## Lattice parameter a, density of states near the Fermi level and lattice parameter b of crystals of space group Amm2 that contain tellurium: calculated values

For 7 crystals of space group Amm2 that contain tellurium, the lattice parameter a, density of states near the Fermi level and lattice parameter b were computed with PBE+D3(BJ) in the unnamed plane-wave code, and the results appear in the table.

```
crystal  a (Å)  DOS within 0.2 eV of the Fermi level (states/eV per atom)   b (Å)
AlCuTe2  3.751                                                       0.24  3.7312
SrHfTe6  4.325                                                       0.36  4.2703
LaNdTe6  4.356                                                       0.37  4.3611
BaZrTe6  4.309                                                       0.39  4.3226
NaAlTe2  3.882                                                       0.40  3.8446
KAlTe2   3.886                                                       0.43  3.9074
LaTbTe6  4.323                                                       0.64  4.3478
```

The lattice parameter b and the lattice parameter a tended to go up together in this table. The tendency did not hold for BaZrTe6 and SrHfTe6. Although BaZrTe6 had the larger lattice parameter b, 4.3226 Å against 4.2703 Å, its lattice parameter a was smaller (4.309 Å against 4.325 Å). The 3 crystals that contain aluminium had a mean lattice parameter a of 3.840 Å, the rest one of 4.328 Å. Among these crystals, LaNdTe6 had the largest lattice parameter a, at 4.356 Å, and AlCuTe2 the smallest, at 3.751 Å.